Listed below are 13 films that contain oxygen with their electron affinity, ionisation energy and band gap. All values were computed with LDA using GPAW. Relaxation of the structures was done separately, with PBEsol, before the present calculations.

| crystal | crystal structure | film | electron affinity (eV) | ionisation energy (eV) | band gap (eV) |
|---|---|---|---|---|---|
| GeO2(001) | rutile | 8.7 Å | 6.75 | 7.3 | 0.6 |
| SnO2(110) | rutile | 10.1 Å | 6.84 | 7.5 | 0.6 |
| MgZnO2(001) | – | 12 Å, Zn at the surface | 5.00 | 6.2 | 1.2 |
| Zr3S2O4(001) | – | 8 Å, S at the surface | 5.48 | 6.9 | 1.4 |
| Cd2As2O7(110) | C2/m | 16.4 Å | 5.83 | 7.5 | 1.7 |
| Ge2N2O(010) | Cmc2_1 | 8.7 Å | 4.92 | 6.7 | 1.8 |
| HfSO(001) | P2_13 | 8.4 Å | 3.41 | 5.4 | 2.0 |
| HfTiO4(100) | C2/m | 15.1 Å | 4.29 | 6.3 | 2.0 |
| Ga2O3(100) | C2/m | 6.0 Å | 5.24 | 7.4 | 2.2 |
| Ta2O5(110) | Cmmm | 11.1 Å | 4.50 | 6.8 | 2.3 |
| ZrTiPb2O6(010) | Amm2 | 8.0 Å | 3.09 | 5.7 | 2.6 |
| TiO2(010) | Pnma | 7.5 Å | 4.76 | 8.0 | 3.3 |
| Al2O3(0001) | R-3c | 6.5 Å | 2.33 | 7.5 | 5.2 |

Crystals with a larger electron affinity tend to have a smaller band gap. An exception is TiO2(010). With a larger electron affinity than HfSO(001) (4.76 eV and 3.41 eV), it has the larger band gap (3.3 eV and 2.0 eV). Another case concerns Cd2As2O7(110) and MgZnO2(001). The electron affinity is larger for Cd2As2O7(110) (5.83 eV versus 5.00 eV), and yet the band gap of Cd2As2O7(110) (1.7 eV) is larger than that of MgZnO2(001) (1.2 eV).